The substitution energy and density of states near the Fermi level given here for 7 point defects in crystals that contain boron are calculated values, obtained with HSE06 in the unnamed plane-wave code.

\begin{tabular}{lrrrr}
\hline
crystal & crystal structure & defect & substitution energy (eV) & DOS within 0.4 eV of the Fermi level (states/eV per atom) \\
\hline
W2B & I4/mcm & Bi-doped, cell of 24 atoms & 5.52 & 0.396 \\
VB2 & P6/mmm & Al-doped, cell of 24 atoms & 4.66 & 0.290 \\
WB2 & P6\_3/mmc & Mn-doped, cell of 48 atoms & 2.37 & 0.219 \\
NbB & Cmcm & Al-doped, cell of 28 atoms & 2.79 & 0.201 \\
ZrB2 & P6/mmm & V-doped, cell of 24 atoms & 1.85 & 0.140 \\
MnB2 & P6/mmm & Mg-doped, cell of 24 atoms & 0.69 & 0.128 \\
YB4 & P4/mbm & Ca-doped, cell of 40 atoms & 1.26 & 0.103 \\
\hline
\end{tabular}

Values of density of states near the Fermi level extend from 0.103 states/eV per atom, calculated for Ca-doped YB4, up to 0.396 states/eV per atom, calculated for Bi-doped W2B. A higher density of states near the Fermi level is in general accompanied by a higher substitution energy. One departure is seen for Mn-doped WB2, whose density of states near the Fermi level of 0.219 states/eV per atom is higher than the 0.201 states/eV per atom of Al-doped NbB, while its substitution energy of 2.37 eV is lower than the 2.79 eV of Al-doped NbB.